### On the ionisation energy and minimum direct gap of films that contain silicon

For 6 films that contain silicon, the ionisation energy and minimum direct gap were calculated with LDA in VASP, and the results are collected in the following table. The structures used here had previously been relaxed with PBE.

| crystal | crystal structure | film | ionisation energy (eV) | minimum direct gap (eV) |
|---|---|---|---|---|
| ZrSiO4(001) | I4_1/a | 10.6 Å | 7.7 | 4.069 |
| ZnSiN2(11-20) | P3m1 | 4.6 Å | 5.9 | 1.112 |
| Si5Ge(100) | Imm2 | 3.9 Å, H-capped | 5.2 | 1.985 |
| SiGe(11-20) | P3m1 | 4.0 Å, H-capped | 5.2 | 2.039 |
| SiPb(11-20) | wurtzite | 4.4 Å | 4.9 | 0.418 |
| SiGe2Sn(001) | C2/m | 14.2 Å, H-capped | 4.6 | 0.514 |

The minimum direct gap ranges from 0.418 eV for SiPb(11-20) to 4.069 eV for ZrSiO4(001). In general, a larger minimum direct gap is accompanied by a higher ionisation energy, although the relation is not strict. An exception is provided by SiGe(11-20) and ZnSiN2(11-20). The minimum direct gap is larger for SiGe(11-20), at 2.039 eV compared with 1.112 eV, yet the ionisation energy of SiGe(11-20) is lower, at 5.2 eV compared with 5.9 eV.